Calculated values of volume per atom and density for 13 crystals of space group Cmmm that contain tellurium follow. Method: PBE. Program: VASP. The column of mean atomic mass comes from the chemical formula alone.

| crystal | mean atomic mass (u) | volume per atom (Å³) | density (g/cm³) |
|---|---|---|---|
| B2Te | 50 | 17.29 | 4.777 |
| Be3TeSe2 | 52 | 16.86 | 5.131 |
| NbTeS4 | 58 | 23.51 | 4.105 |
| K4TeBr2 | 63 | 45.61 | 2.308 |
| Sn2TeO3 | 69 | 17.94 | 6.370 |
| WTeS4 | 73 | 22.82 | 5.332 |
| MgZn2TeSe2 | 73 | 25.57 | 4.769 |
| Nb2Te2S | 95 | 30.51 | 5.150 |
| BeCd3Te4 | 107 | 26.51 | 6.707 |
| TiSn2Te4 | 114 | 33.97 | 5.556 |
| GaSbTe4 | 117 | 33.97 | 5.718 |
| MoTe2 | 117 | 28.94 | 6.716 |
| PtMoTe3 | 135 | 28.07 | 7.972 |

A higher density mostly goes with a higher mean atomic mass in this table. B2Te runs against this: its density is higher than that of K4TeBr2 (4.777 g/cm³ against 2.308 g/cm³), yet its mean atomic mass is lower (50 u against 63 u). Why K4TeBr2 is less dense than B2Te despite heavier atoms: they take up more room (45.61 Å³ per atom against 17.29 Å³). Be3TeSe2 and Nb2Te2S have nearly the same density (5.131 g/cm³ and 5.150 g/cm³) but clearly different mean atomic mass (52 u and 95 u). K4TeBr2 sits at the bottom in density with 2.308 g/cm³. PtMoTe3 sits at the top with 7.972 g/cm³.